Point defects in crystals that contain hafnium: gap between filled and empty levels, maximum atomic spin moment, outward shift of the neighbours and maximum shift of a host atom

The following 7 point defects in crystals that contain hafnium were calculated with PBE in VASP 6.6.1, and the table gives their gap between filled and empty levels, maximum atomic spin moment, outward shift of the neighbours and maximum shift of a host atom.

| crystal | crystal structure | defect | gap between filled and empty levels (eV) | max. spin moment of an atom (μB) | mean outward shift of neighbours (Å) | max. shift of a host atom (Å) |
|---|---|---|---|---|---|---|
| Hf2VAlO8 | I-4 | V-on-Hf antisite (site 1 of 2), cell of 24 atoms | 0.25 | 0.848 | -0.05 | 0.2 |
| HfSiGe2Sn4O16 | Fmmm | Sn vacancy (site 1 of 2), cell of 23 atoms | 0.00 | 0.397 | 0.10 | 0.3 |
| ZrHfO4 | Pban | Zr vacancy, cell of 23 atoms | 0.10 | 0.570 | 0.11 | 0.2 |
| Zr3HfO8 | P-4m2 | Hf vacancy, cell of 47 atoms | 0.21 | 0.556 | 0.12 | 0.2 |
| HfGeO4 | I4_1/a | Ge vacancy, cell of 23 atoms | 0.37 | 0.594 | 0.18 | 0.2 |
| HfZn2O4 | spinel | Zn vacancy, cell of 27 atoms | 0.00 | 0.147 | 0.20 | 0.3 |
| La2HfWO8 | Pc | La vacancy (site 1 of 2), cell of 23 atoms | 0.29 | 0.540 | 0.22 | 0.5 |

There is a tendency for the maximum atomic spin moment to be larger in crystals whose gap between filled and empty levels is larger, with some exceptions. The La vacancy in La2HfWO8 and the Zr vacancy in ZrHfO4 do not follow this tendency. The La vacancy in La2HfWO8 has the larger gap between filled and empty levels (0.29 eV against 0.10 eV), but its maximum atomic spin moment (0.540 μB) is smaller than that of the Zr vacancy in ZrHfO4 (0.570 μB).